Using UPET 0.3.1 at the PET-MAD-S 1.6 level, we obtain the Poisson's ratio and mean nearest-neighbour distance for 12 crystals that contain indium. The table below summarizes them. Unlike the other columns, the mean atomic mass requires no calculation, since the formula determines it.

```
crystal             mean atomic mass (u)  Poisson's ratio  mean nearest-neighbour distance (Å)
In4SbAs2P (R3m)                     95.2           0.3026                                 2.63
Al5InSbAs5 (Pm)                     62.2           0.2646                                 2.50
AlGaIn4Sb6 (Cm)                    107.2           0.2783                                 2.75
InB5N6 (P31m)                       21.1           0.2142                                 1.62
InCu2Sb (P-6m2)                     90.9           0.3579                                 2.60
GaIn2SbP2 (P3m1)                    80.5           0.2960                                 2.51
InB3N4 (P3m1)                       25.4           0.2627                                 1.60
InB2N3 (Cmc2_1)                     29.7           0.2574                                 1.68
Al2In4AsP5 (Pmm2)                   61.9           0.2828                                 2.48
InPd2 (P6_3/mmc)                   109.2           0.3882                                 2.68
Y2In3N5 (Immm)                      59.2           0.2530                                 2.34
ZrIn3 (Cu3Au type)                 108.9           0.4124                                 3.16
```

ZrIn3 shows the largest mean nearest-neighbour distance in the table (3.16 Å), while InB3N4 shows the smallest (1.60 Å). The table shows a general tendency for the mean atomic mass to rise as the mean nearest-neighbour distance rises. AlGaIn4Sb6 and InPd2 depart from the trend. With a mean nearest-neighbour distance of 2.75 Å, AlGaIn4Sb6 exceeds InPd2 (2.68 Å), yet the mean atomic mass of AlGaIn4Sb6, 107.2 u, is lower than that of InPd2, 109.2 u.